The table gives the ionisation energy and minimum direct gap calculated for 8 films that contain tellurium. The calculations were performed with VASP 6.6.1 at the r2SCAN+D4 level. The atomic positions and cell parameters had been optimized with PBEsol before these calculations were performed.

```
crystal           crystal structure    film  ionisation energy (eV)  minimum direct gap (eV)
Ag2Te(010)                   P2_1/c   6.6 Å                     5.0                     0.66
HgTe(10-10)                wurtzite   8.0 Å                     5.0                     0.93
BiSb3Te4Se2(010)                 Cm   4.2 Å                     5.0                     1.54
SrTe(110)                 rock salt  18.7 Å                     4.3                     1.81
CdTe(11-20)                wurtzite   9.2 Å                     5.6                     2.17
TeO2(101)                  P4_32_12   8.1 Å                     6.3                     2.66
MgZnTe2(11-20)                  R3m   8.8 Å                     5.8                     2.67
LiTeH(110)                   Pmc2_1   3.7 Å                     5.5                     3.71
```

Among the crystals considered, LiTeH(110) has the largest minimum direct gap, at 3.71 eV, while the smallest minimum direct gap, 0.66 eV, is obtained for Ag2Te(010). On the whole, crystals with a larger minimum direct gap are found to have a higher ionisation energy. An exception is found for SrTe(110) and Ag2Te(010). The minimum direct gap of SrTe(110) is larger (1.81 eV against 0.66 eV), yet its ionisation energy is lower (4.3 eV against 5.0 eV).